### Calculated band gap and maximum atomic spin moment for crystals that contain lutetium

We calculated the band gap and maximum atomic spin moment of 6 crystals that contain lutetium. The method was SCAN. The program was VASP. The results are collected in the table below. Keep in mind how the structures were prepared. They were relaxed earlier with PBE. The mean atomic mass is not a calculated result. It follows directly from the chemical formula.

```
crystal               band gap (eV)  mean atomic mass (u)  max. spin moment of an atom (μB)
EuLu3Cd2Hg2 (P-4m2)           0.000                   163                             6.624
LuMn6Ge2Sn4 (P6/mmm)          0.000                    87                             2.594
LaLu2FeO6 (Amm2)              1.629                    64                             4.030
CsLuMn2O6 (P-6m2)             0.554                    51                             2.704
LuSc2TiO6 (R32)               0.931                    41                             0.827
LuTiB2O6 (R-3)                0.000                    34                             0.913
```

Now compare the maximum atomic spin moment with the mean atomic mass. Crystals with a larger maximum atomic spin moment mostly have a higher mean atomic mass as well. This is a tendency, not a strict rule. Be careful with this trend. For LaLu2FeO6, the maximum atomic spin moment is 4.030 μB and the mean atomic mass is 64 u. For LuMn6Ge2Sn4, the maximum atomic spin moment is 2.594 μB and the mean atomic mass is 87 u. Here the larger maximum atomic spin moment comes with a mean atomic mass that is lower.